Calculations with PBEsol, carried out in VASP 6.6.1, provide the volume per atom and density of the 12 crystals of space group Cm that contain carbon listed in the table below. The column for the mean atomic mass is derived from the formula of each crystal rather than from the calculations.

| crystal | volume per atom (Å³) | density (g/cm³) | mean atomic mass (u) |
|---|---|---|---|
| Zr2Hf4CN5 | 11.6 | 11.6 | 82 |
| Ta3Nb3C2N4 | 10.6 | 11.8 | 75 |
| Si2SnPbC2 | 18.0 | 6.2 | 68 |
| SiGe8SnC2 | 19.4 | 5.4 | 63 |
| Zr5HfC3N3 | 12.2 | 8.1 | 59 |
| SnGeSiC | 17.9 | 5.4 | 58 |
| HfTi2Nb3C5N | 10.8 | 8.1 | 52 |
| Si5Sn2C | 19.8 | 4.1 | 49 |
| GeC | 12.1 | 5.8 | 42 |
| Si10GeC | 18.5 | 2.7 | 30 |
| Si7GeC8 | 10.5 | 3.6 | 23 |
| Si5C3 | 12.4 | 2.9 | 22 |

The density ranges from 2.7 g/cm³ for Si10GeC to 11.8 g/cm³ for Ta3Nb3C2N4. Crystals with a higher mean atomic mass tend to have a higher density as well, although the relation is not strict. The tendency does not hold for SiGe8SnC2 and HfTi2Nb3C5N. The mean atomic mass is 63 u for SiGe8SnC2 and 52 u for HfTi2Nb3C5N, but the density of SiGe8SnC2, 5.4 g/cm³, is lower than the 8.1 g/cm³ of HfTi2Nb3C5N. The lower density of SiGe8SnC2 compared with HfTi2Nb3C5N follows entirely from the space its atoms occupy. The volume per atom of SiGe8SnC2 is 19.4 Å³, whereas that of HfTi2Nb3C5N is 10.8 Å³, and this difference outweighs the heavier atoms of SiGe8SnC2, since density equals mean atomic mass divided by volume per atom. The mean density is 9.9 g/cm³ for the 4 crystals that contain nitrogen and 4.5 g/cm³ for those that do not.